For 7 crystals that contain selenium, we calculated the minimum direct gaps with revTPSS in VASP, and the results are gathered in the table below. All structures had first been relaxed with HSE06, and the calculations were then done on those structures. The mean atomic mass is not a calculated result. It follows directly from the chemical formula.

```json
[
  {"crystal": "ZnSe (R3m)", "minimum direct gap (eV)": 1.46, "mean atomic mass (u)": 72.2},
  {"crystal": "MgInAgSe3 (Cm)", "minimum direct gap (eV)": 0.45, "mean atomic mass (u)": 80.7},
  {"crystal": "CuBSe2 (I-42d)", "minimum direct gap (eV)": 1.43, "mean atomic mass (u)": 58.1},
  {"crystal": "GaCdSbSe (R3m)", "minimum direct gap (eV)": 0.29, "mean atomic mass (u)": 95.7},
  {"crystal": "Mg6Te5Se (C2/m)", "minimum direct gap (eV)": 0.76, "mean atomic mass (u)": 71.9},
  {"crystal": "Ag2SiSe3 (Cmc2_1)", "minimum direct gap (eV)": 1.01, "mean atomic mass (u)": 80.1},
  {"crystal": "AlCdSbSe (R3m)", "minimum direct gap (eV)": 0.64, "mean atomic mass (u)": 85.0}
]
```

The minimum direct gap ranges from 0.29 eV for GaCdSbSe up to 1.46 eV for ZnSe. There is a general tendency for the mean atomic mass to be lower in crystals whose minimum direct gap is larger. An exception appears with ZnSe and CuBSe2. The mean atomic mass of ZnSe is higher (72.2 u, against 58.1 u for CuBSe2), even though ZnSe has the larger minimum direct gap (1.46 eV, against 1.43 eV).

We should keep in mind that these results do not show whether each crystal can be made. Some are known only from calculations.